### Mean nearest-neighbour distance, formation energy and density of crystals that contain nitrogen

Below are mean nearest-neighbour distance, formation energy and density for 9 crystals that contain nitrogen. They come from calculations with PBE+SOC, carried out in the unnamed plane-wave code.

| crystal | structure | mean nearest-neighbour distance (Å) | formation energy (eV/atom) | density (g/cm³) |
|---|---|---|---|---|
| HfTi2N3 | P2_1/m | 2.1348 | -1.674 | 8.4 |
| HfTi2N3 | P2/m | 2.1591 | -1.667 | 8.4 |
| MoN | rock salt | 2.1681 | -0.001 | 9.0 |
| TaMo2N3 | P-6m2 | 2.1912 | -0.555 | 11.1 |
| TaMo2N3 | P6_3/mmc | 2.1925 | -0.555 | 11.1 |
| TaMo2N3 | P-3m1 | 2.1926 | -0.554 | 11.1 |
| NbN | rock salt | 2.2108 | -0.957 | 8.2 |
| ScN | rock salt | 2.2557 | -1.902 | 4.3 |
| HfN | rock salt | 2.2730 | -1.649 | 13.6 |

Of all entries, HfN shows the largest mean nearest-neighbour distance (2.2730 Å) and HfTi2N3 (P2_1/m) the smallest (2.1348 Å). Mean nearest-neighbour distance and density do not appear to be connected in any clear way here.